## Computed transverse speed of sound, Grüneisen parameter and formation energy for crystals of two elements

The table lists the transverse speed of sound, Grüneisen parameter and formation energy of 8 crystals of two elements. All values were calculated with PBEsol in VASP.

```
crystal,structure,transverse speed of sound (km/s),Grüneisen parameter at 300 K,formation energy (eV/atom)
LaTl3,Cu3Au type,1.470,2.04,-0.403
AlAs,wurtzite,3.208,0.48,-0.431
TiSi,Pnma,4.938,1.47,-0.853
YAu2,I4/mmm,1.796,2.23,-0.875
AlNi,Pmmn,3.421,1.78,-0.616
TiMo,CsCl type,1.332,1.84,-0.049
V3Pt,Pm-3n,3.142,1.70,-0.453
Y2O3,P-3m1,3.014,1.89,-3.653
```

- There is a tendency for the transverse speed of sound to decrease as the Grüneisen parameter increases.
- The tendency does not hold for YAu2 and TiMo. Although the Grüneisen parameter of YAu2 is larger (2.23 against 1.84), its transverse speed of sound is higher (1.796 km/s against 1.332 km/s).
- Of all entries, TiSi has the highest transverse speed of sound (4.938 km/s). TiMo has the lowest (1.332 km/s).